Electron affinity, band gap and ionisation energy across films that contain chlorine, calculated values

The table below lists the electron affinity, band gap and ionisation energy of 6 films that contain chlorine, which I calculated with PBE+D4 in VASP. The geometries come from an earlier relaxation with PBE.

```
crystal         crystal structure                    film  electron affinity (eV)  band gap (eV)  ionisation energy (eV)
CsAgCl2(001)                 Cmcm                   8.7 Å                   2.749           2.71                    5.46
KAlClF3(100)                    –  7 Å, Cl at the surface                   2.658           5.13                    7.79
CsMgCl3(11-20)           P6_3/mmc                  14.9 Å                   2.081           4.69                    6.77
CsClO4(001)                 F-43m                  16.2 Å                   1.813           5.20                    7.02
K2BrCl(11-20)                R-3m                   9.2 Å                   1.668           4.00                    5.66
KCl(110)                CsCl type                  13.6 Å                   1.330           4.23                    5.56
```

Sorting the table by band gap puts most crystals in a similar order by ionisation energy, so a larger band gap usually means a higher ionisation energy. One exception is CsClO4(001): its band gap is larger than that of KAlClF3(100) (5.20 eV against 5.13 eV), yet its ionisation energy is lower (7.02 eV against 7.79 eV).